# Effective electron mass, effective hole mass, band gap and mean nearest-neighbour distance for a set of crystals of space group Pm-3m that contain oxygen

The table below lists the effective electron mass, effective hole mass, band gap and mean nearest-neighbour distance of 13 crystals of space group Pm-3m that contain oxygen, calculated with r2SCAN in VASP.

```
crystal  electron mass (mₑ)  hole mass (mₑ)  band gap (eV)  mean nearest-neighbour distance (Å)
Hf3TiO8                 1.8            0.67           1.97                                2.139
Li3BrO                  0.4            1.10           5.16                                2.142
ZrHf3O8                 0.9            0.71           3.97                                2.183
Hf3SnO8                 0.3            0.91           1.16                                2.185
Mg4SeO3                 0.3            0.69           4.06                                2.319
Ca3ZnO4                 0.2            1.09           1.67                                2.347
Li8Te3O                 0.4            0.65           1.96                                2.422
Na3AuO                  0.3            0.76           1.36                                2.456
Na3AgO                  0.2            0.33           0.60                                2.481
Sr3PbO4                 0.3            0.19           1.87                                2.589
Ba3MgO4                 0.3            0.87           1.09                                2.677
K3BrO                   0.4            1.36           1.35                                2.814
Rb3BrO                  0.4            1.10           0.79                                2.971
```

As a tendency, a crystal with a larger band gap has a smaller mean nearest-neighbour distance. One exception is Sr3PbO4, whose band gap of 1.87 eV is larger than the 1.16 eV of Hf3SnO8, whilst its mean nearest-neighbour distance, 2.589 Å, is larger than 2.185 Å. With 2.971 Å, the mean nearest-neighbour distance of Rb3BrO is the largest in this table. The mean nearest-neighbour distance of Hf3TiO8, 2.139 Å, is the smallest.